### Table of mean nearest-neighbour distance and electron affinity for films with (11-20) faces

The mean nearest-neighbour distance and electron affinity shown here for 9 films with (11-20) faces come from PBEsol calculations run in VASP.

```
crystal,crystal structure,film,mean nearest-neighbour distance (Å),electron affinity (eV)
MgS2(11-20),R-3m,9.8 Å,2.229,3.917
ZnHgSeS(11-20),P3m1,4.0 Å,2.354,3.831
MoSi3C4(11-20),P3m1,4.6 Å,1.836,4.995
In5As4P(11-20),R3m,8.6 Å,2.593,4.059
CaZrNi2Sb2(11-20),R3m,8.7 Å,2.552,3.639
BiAs(11-20),R3m,12.6 Å,2.783,4.483
HfSiC2(11-20),P6_3mc,8.4 Å,1.908,3.143
TiSi3C4(11-20),P3m1,6.3 Å,1.836,4.039
CdZnS2(11-20),P3m1,5.9 Å,2.325,3.830
```

Close in electron affinity (4.059 eV and 4.039 eV), In5As4P(11-20) and TiSi3C4(11-20) are clearly apart in mean nearest-neighbour distance (2.593 Å and 1.836 Å). There is no clear link between electron affinity and mean nearest-neighbour distance among these crystals.